### Calculated volume per atom and density of crystals of space group Pmm2 that contain platinum

The volume per atom and density shown here for 10 crystals of space group Pmm2 that contain platinum come from PET-OMat-S calculations run in UPET 0.3.1. Unlike the other columns, the mean atomic mass is simply worked out from each formula.

```
crystal,volume per atom (Å³),mean atomic mass (u),density (g/cm³)
CoNi2Cu6Pt3,12.643,95.24,12.51
NbPtIrMo5,15.881,119.99,12.55
Al4NiCu2Pt,13.373,61.10,7.59
MnCoNiPt,12.681,91.91,12.04
Ga2Cd3Pt3,18.733,132.74,11.77
MnCo2Pt,12.772,91.97,11.96
Fe2Ni5Pt,11.724,75.03,10.63
LaPt2SiGe,19.124,125.96,10.94
In2Cd3Pt3,18.997,144.01,12.59
Ni6PtRu,11.868,81.04,11.34
```

The volume per atom ranges from 11.724 Å³ for Fe2Ni5Pt up to 19.124 Å³ for LaPt2SiGe. The volume per atom and the mean atomic mass mostly move together, so a larger volume per atom usually means a higher mean atomic mass. Al4NiCu2Pt and CoNi2Cu6Pt3 go against the trend. With 13.373 Å³ against 12.643 Å³, Al4NiCu2Pt has the larger volume per atom, yet its mean atomic mass of 61.10 u is lower than the 95.24 u of CoNi2Cu6Pt3. The 5 crystals that contain nickel have a mean volume per atom of 12.458 Å³, the others one of 17.101 Å³.